## Crystals of space group Amm2 that contain boron: calculated lattice parameter c and volume per atom

For 9 crystals of space group Amm2 that contain boron, the lattice parameter c and volume per atom given below were computed with VASP at the LDA level.

| crystal | c (Å) | volume per atom (Å³) |
|---|---|---|
| GaB3P2N2 | 8.76 | 10.126 |
| NbWB2 | 8.52 | 10.552 |
| CrWB2 | 8.11 | 9.133 |
| FePdB2 | 7.69 | 8.778 |
| CuRuBC | 7.43 | 8.825 |
| CoCuBC | 7.19 | 7.866 |
| FeNiB2 | 7.18 | 7.564 |
| CoNiB2 | 7.16 | 7.537 |
| Ni2BC | 6.97 | 7.682 |

A larger lattice parameter c is, for the most part, accompanied by a larger volume per atom. A counterexample is given by GaB3P2N2 and NbWB2. With a lattice parameter c of 8.76 Å, GaB3P2N2 exceeds NbWB2 (8.52 Å) in this respect, but its volume per atom, 10.126 Å³, is smaller than the 10.552 Å³ found for NbWB2.